Electron affinity and surface energy of films that contain oxygen

The table below lists electron affinity and surface energy for 19 films that contain oxygen, calculated with r2SCAN+D3(BJ) in the unnamed plane-wave code.

```
crystal        crystal structure    film  electron affinity (eV)  surface energy (J/m²)
BeO(101)                P4_2/mnm   9.3 Å                     1.3                   2.13
ScAlO3(11-20)                R3c   7.7 Å                     2.5                   1.95
GeO2(10-11)               P3_121  13.8 Å                     6.8                   1.64
Na2Be2O3(001)             P2_1/c   7.4 Å                     1.2                   1.18
ZrO2(101)               P4_2/nmc   5.9 Å                     2.8                   1.41
SnO2(101)                 rutile  10.8 Å                     6.2                   1.92
HfO2(001)                 P2_1/c   7.9 Å                     2.8                   1.83
ZrSO(100)                 P4/nmm   3.6 Å                     4.3                   0.65
CO2(001)                P4_12_12  12.7 Å                     3.1                  -0.40
SiGeO4(010)                 Cmmm  12.2 Å                     4.9                   1.49
SrO2(100)                   Cmcm  10.3 Å                     1.3                   0.53
ZnO(110)                P4_2/mnm  17.6 Å                     4.7                   1.31
Ag2CO3(001)               P2_1/m   4.9 Å                     4.1                   0.68
ZnGeO3(10-11)                R-3  12.4 Å                     4.9                   1.79
ZrTiO4(100)                I-4m2   3.9 Å                     3.4                   0.89
YTaO4(010)                  P2/c  16.6 Å                     3.2                   1.02
Mg2V2O7(110)                C2/m  10.1 Å                     4.6                   0.81
Al2O3(10-11)                R-3c   7.9 Å                     3.0                   2.68
V2O5(100)                   Pmmn   7.1 Å                     5.7                   0.66
```

The electron affinity ranges from 1.2 eV for Na2Be2O3(001) to 6.8 eV for GeO2(10-11). The values of the electron affinity and of the surface energy appear unrelated in this table. A mean electron affinity of 5.5 eV is found for the 3 crystals that contain germanium, and one of 3.4 eV for the others.